**Density of states near the Fermi level and formation energy of crystals of two elements**

Here we list density of states near the Fermi level and formation energy for 11 crystals of two elements. The calculations used PBEsol and were run in VASP.

```
crystal   structure  DOS within 0.2 eV of the Fermi level (states/eV per atom)  formation energy (eV/atom)
WPb2         P6_222                                                      0.627                        1.03
CuRu           Cmmm                                                      1.281                        0.42
Nb2Cu3       I4/mmm                                                      0.667                        0.16
In5Cu3           Pm                                                      0.351                        0.08
Ge4Sn         I-4m2                                                      0.058                        0.04
SnBi3          R-3m                                                      0.538                        0.02
SrCa      CsCl type                                                      1.477                        0.02
PdPb2        I4/mcm                                                      0.489                       -0.22
Nb3Ge    Cu3Au type                                                      0.892                       -0.23
AlRh           P3m1                                                      0.708                       -0.37
LaIn      CsCl type                                                      0.585                       -0.53
```

The highest formation energy belongs to WPb2 (1.03 eV/atom). The lowest formation energy belongs to LaIn (-0.53 eV/atom). Knowing the density of states near the Fermi level of a crystal here does not help predict its formation energy.